This table contains 10 elemental crystals and their maximum zone-centre phonon frequency without LO shift, density of states near the Fermi level and minimum optical phonon frequency, each calculated with PBEsol in GPAW.

```
crystal	structure	max. phonon at Γ, no LO shift (cm⁻¹)	DOS within 0.2 eV of the Fermi level (states/eV per atom)	min. optical phonon at Γ (cm⁻¹)
Bi	R-3m	98	0.107	66.3
Ag	P6/mmm	178	0.263	-54.4
Cu	P6_3/mmc	258	0.308	80.6
Ge	hcp	136	0.420	18.4
As	R-3m	235	0.421	165.0
Sb	I4_1/amd	108	0.529	59.9
Al	Ia-3	377	0.650	-133.5
Sr	P6_3/mmc	96	1.292	29.1
Rh	hcp	252	1.621	156.9
Pd	P6_3/mmc	230	2.169	56.4
```

Within this set, the maximum zone-centre phonon frequency without LO shift does not follow the density of states near the Fermi level in any clear way. At 2.169 states/eV per atom, the density of states near the Fermi level of Pd is the highest in the set. That of Bi, 0.107 states/eV per atom, is the lowest. In the table of phonon frequencies, a negative value represents an imaginary frequency, which indicates that the structure is not stable in this form.